# Crystals that contain vanadium: Drude plasma energy, shear modulus and product of resistivity and mean free path

The table lists the Drude plasma energy, shear modulus and product of resistivity and mean free path of 11 crystals that contain vanadium, which we calculate with PBEsol in the unnamed code.

```
crystal  structure  Drude plasma energy (eV)  shear modulus (GPa)  resistivity × mean free path (×10⁻¹⁶ Ω m²)
Ta5V          Cmmm                     7.468                63.91                                       4.770
VRuGe        P-6m2                     5.180                70.31                                       8.726
VMoC         I-4m2                     3.716               132.29                                      11.516
Ta2VWC2       P3m1                     4.386               140.47                                      12.927
VWN         P4/nmm                     6.395               161.91                                       8.276
Nb2VCN2       I4mm                     6.920               162.40                                       5.459
VWC         Pmn2_1                     4.832               167.12                                       9.849
VW2N3        P-6m2                     5.943               219.60                                       7.395
VMo2N3         R32                     6.101               229.13                                       7.013
VMoN2         Pmm2                     5.037               242.94                                       8.648
VMoN2         Imm2                     4.992               244.74                                       8.700
```

We find no clear link between the Drude plasma energy and the shear modulus in this set.